# Maximum atomic spin moment, maximum gap near the Fermi level, substitution energy and change in volume per atom across hafnium-doped crystals that contain oxygen

Let's look at 6 hafnium-doped crystals that contain oxygen. We use the unnamed code with PBEsol to calculate their maximum atomic spin moment, maximum gap near the Fermi level, substitution energy and change in volume per atom, and the table sums them up.

| crystal | crystal structure | defect | max. spin moment of an atom (μB) | max. gap near the Fermi level (eV) | substitution energy (eV) | change in volume (%) |
|---|---|---|---|---|---|---|
| LiLa2FeO6 | R-3 | Hf-doped, cell of 40 atoms | 2.084 | 0.83 | 0.311 | 0.26 |
| Ta3VO10 | Amm2 | Hf-doped, cell of 42 atoms | 0.196 | 1.79 | 0.604 | 2.34 |
| LaVO4 | P2_1/c | Hf-doped, cell of 24 atoms | 0.351 | 3.10 | 1.246 | 3.41 |
| Sr3V2O8 | R-3m | Hf-doped, cell of 26 atoms | 0.225 | 3.26 | 2.133 | 3.81 |
| Ba3V2O8 | R-3m | Hf-doped, cell of 26 atoms | 0.333 | 3.29 | 2.020 | 2.87 |
| Ba3Nb2O8 | R-3m | Hf-doped, cell of 26 atoms | 0.206 | 4.28 | 1.970 | 0.92 |

The substitution energy runs from 0.311 eV for Hf-doped LiLa2FeO6 up to 2.133 eV for Hf-doped Sr3V2O8. If we compare any two crystals, the one with the higher substitution energy most often has the larger maximum gap near the Fermi level as well. Not every pair follows it. Hf-doped Sr3V2O8 has a substitution energy of 2.133 eV and Hf-doped Ba3Nb2O8 one of 1.970 eV, but the maximum gap near the Fermi level of Hf-doped Sr3V2O8 is 3.26 eV, which is smaller than the 4.28 eV of Hf-doped Ba3Nb2O8. These are neutral defects, and the energies assume atoms are exchanged with the pure elements.